Below are 6 crystals that contain arsenic with their densities of states near the Fermi level, as calculated in VASP with TPSS. Before these calculations, all structures were relaxed with LDA. The mean atomic mass in the table comes straight from the formula, not from the calculations.

```
crystal     structure  DOS within 0.2 eV of the Fermi level (states/eV per atom)  mean atomic mass (u)
InAu2As        Pmn2_1                                                        0.4                   146
InPt2As        Pmn2_1                                                        0.3                   145
Hg2AsBr           R3m                                                        0.1                   139
GaIn2AsN2        P3m1                                                        0.1                    67
GaIn2Sb2As       P3m1                                                        0.1                   103
In4As3N          Pmm2                                                        0.0                    87
```

There is a rough trend that the density of states near the Fermi level is higher where the mean atomic mass is higher. In4As3N and GaIn2AsN2 do not follow this. The mean atomic mass of In4As3N is higher (87 u versus 67 u), but its density of states near the Fermi level of 0.0 states/eV per atom is lower than the 0.1 states/eV per atom of GaIn2AsN2. The density of states near the Fermi level ranges from 0.0 states/eV per atom for In4As3N up to 0.4 states/eV per atom for InAu2As.